**Computed minimum direct gaps for a set of crystals that contain titanium**

Table 1 gives calculated values of minimum direct gaps for 13 crystals that contain titanium. The calculations used r2SCAN and were run in VASP 6.6.1. Before these calculations, all structures had been relaxed with PBEsol. Unlike the other columns, the mean atomic mass comes from the formula alone.

```
crystal                    mean atomic mass (u)  minimum direct gap (eV)
TiSi3O8 (Cmmm)                               22                     2.26
Zr2TiGeO8 (I-4)                              36                     3.90
ZrHfTi2O8 (P422)                             41                     3.44
BaCaTiO4 (I4mm)                              41                     2.46
HfTiO4 (P-3m1)                               48                     3.94
Sr2HfTiO6 (I4/m)                             50                     3.27
ZrHfTi2S8 (P422)                             52                     0.39
Ba3HfTi2O9 (P4/mmm)                          55                     2.35
Rb2TiBr2Cl4 (Imm2)                           58                     1.86
Ti2SiPb3O9 (P4/mmm)                          59                     1.50
PbTiO3 (cubic perovskite)                    61                     1.95
ZrTiPb2O6 (P4/mmm)                           65                     1.99
ZrTiSe4 (P-4m2)                              76                     0.36
```

Across the table, the minimum direct gap is largest for HfTiO4 and smallest for ZrTiSe4. The two values are 3.94 eV and 0.36 eV. Where the minimum direct gap is larger, the mean atomic mass is usually lower. The trend does not hold for HfTiO4 relative to TiSi3O8. The minimum direct gap is larger for HfTiO4 (3.94 eV) than for TiSi3O8 (2.26 eV). The mean atomic mass of HfTiO4 (48 u) is nonetheless higher than that of TiSi3O8 (22 u). Crystals that contain oxygen number 10 in this table. Their mean minimum direct gap is 2.71 eV, compared with 0.87 eV for the others.